The following table gives the density of states near the Fermi level and volume per atom for 13 crystals of three elements. These values come from PBE calculations carried out in GPAW.

\begin{tabular}{lrr}
\hline
crystal & DOS within 0.2 eV of the Fermi level (states/eV per atom) & volume per atom (Å³) \\
\hline
ZrNbN2 (R-3m) & 0.37 & 11.337 \\
Ni3RuSi4 (R3) & 0.35 & 11.921 \\
Fe2NiPt (P3m1) & 1.01 & 13.007 \\
V2RuRe (Heusler) & 0.98 & 13.815 \\
NiIrSi4 (P4/mmm) & 0.19 & 14.535 \\
Ti2InC (P6\_3/mmc) & 0.32 & 15.159 \\
Nb3MoSi4 (Pm) & 0.60 & 15.265 \\
ScZrPt4 (F-43m) & 0.71 & 17.676 \\
CeZnCu (Imm2) & 2.10 & 19.696 \\
NiCuSe2 (P3m1) & 0.99 & 19.868 \\
FeAuSe2 (R3m) & 1.06 & 24.236 \\
InAuS (Cmme) & 0.16 & 31.392 \\
Hg2BiBr (P3m1) & 0.40 & 34.645 \\
\hline
\end{tabular}

The density of states near the Fermi level and the volume per atom show no clear relation in this set.